Each row gives the calculated electronic permittivity and formation energy of one of 9 crystals that contain indium (LDA, Quantum ESPRESSO 7.5). Whether every crystal here can be made is not shown by such calculations, and some exist only on paper.

```
crystal	electronic relative permittivity	formation energy (eV/atom)
ScInN2 (P3m1)	6.823	-1.08
InAlN2 (P-6m2)	6.195	-0.62
ScInN2 (Pmmn)	9.091	-1.15
Sc2AlInN4 (Pmm2)	8.428	-1.45
YScInN3 (Imm2)	9.432	-1.43
Al3GaIn2N6 (P3m1)	6.972	-0.76
Sc2AlInN4 (P2/m)	8.405	-1.46
YScInN3 (P3m1)	9.343	-1.45
ScInN2 (P-4m2)	6.797	-1.05
```

Broadly, formation energy and electronic permittivity run opposite, so a higher formation energy usually means a lower electronic permittivity. YScInN3 (Imm2) goes against this: its formation energy is higher than that of Sc2AlInN4 (P2/m) (−1.43 eV/atom against −1.46 eV/atom), yet its electronic permittivity is higher (9.432 against 8.405).